The following table covers 11 iron-doped crystals. The substitution energy and density of states near the Fermi level given there were calculated in VASP with r2SCAN.

| crystal | crystal structure | defect | substitution energy (eV) | DOS within 0.4 eV of the Fermi level (states/eV per atom) |
|---|---|---|---|---|
| AlB2 | P6/mmm | Fe-doped, cell of 24 atoms | 0.243 | 0.16 |
| TiAl6W | P4/mmm | Fe-doped, cell of 32 atoms | -0.134 | 0.23 |
| Rh3Si2 | P-3m1 | Fe-doped, cell of 30 atoms | 1.396 | 0.24 |
| NiPdSi2 | Pmn2_1 | Fe-doped, cell of 32 atoms | 0.273 | 0.27 |
| Al2Cu | P-3m1 | Fe-doped, cell of 27 atoms | 0.218 | 0.28 |
| Al3Ni2 | P-3m1 | Fe-doped, cell of 45 atoms | 1.629 | 0.32 |
| CoNiB | Ima2 | Fe-doped, cell of 24 atoms | -0.192 | 0.66 |
| Ta2Ni | I4/mcm | Fe-doped, cell of 24 atoms | 0.744 | 0.86 |
| NbCr2 | cubic Laves | Fe-doped, cell of 24 atoms | 0.284 | 1.11 |
| Zr2Rh | I4/mcm | Fe-doped, cell of 24 atoms | 1.901 | 1.13 |
| V15Ru | Pm-3m | Fe-doped, cell of 32 atoms | -0.044 | 1.31 |

Of the crystals in the table, Fe-doped Zr2Rh has the highest substitution energy, at 1.901 eV, and Fe-doped CoNiB has the lowest substitution energy, at -0.192 eV. I see no clear relation between the density of states near the Fermi level and the substitution energy in this table. All defects considered here are neutral. Their energies are given for atoms exchanged with the pure elements.